# Calculated minimum direct gaps for crystals that contain tin

The rows hold 7 crystals that contain tin. Their minimum direct gaps are calculated values, obtained with G0W0@PBEsol in VASP. The geometries come from an earlier relaxation with r2SCAN+rVV10. Unlike the other values, mean atomic mass is taken directly from the formula.

```
crystal    structure  minimum direct gap (eV)  mean atomic mass (u)
Ca2GeSnF8       P4mm                      5.8                    35
GeSnSeS       P2_1/m                      1.3                    76
Sn2TeSe       Pmn2_1                      1.0                   111
HfSnO3           R-3                      4.6                    69
HfPt2SnS8       P2/m                      1.9                    79
GeSnSe2       Pmn2_1                      1.2                    87
GeSnTeSe          Pm                      0.9                    99
```

The largest minimum direct gap belongs to Ca2GeSnF8 (5.8 eV), and the smallest minimum direct gap to GeSnTeSe (0.9 eV). Sort the rows by minimum direct gap, and the mean atomic mass mostly falls. Sn2TeSe breaks the tendency. With 1.0 eV, its minimum direct gap is larger than the 0.9 eV of GeSnTeSe. Its mean atomic mass of 111 u is higher than the 99 u of GeSnTeSe.

Some of these crystals exist only on paper. Calculations of this kind do not show which ones can be made.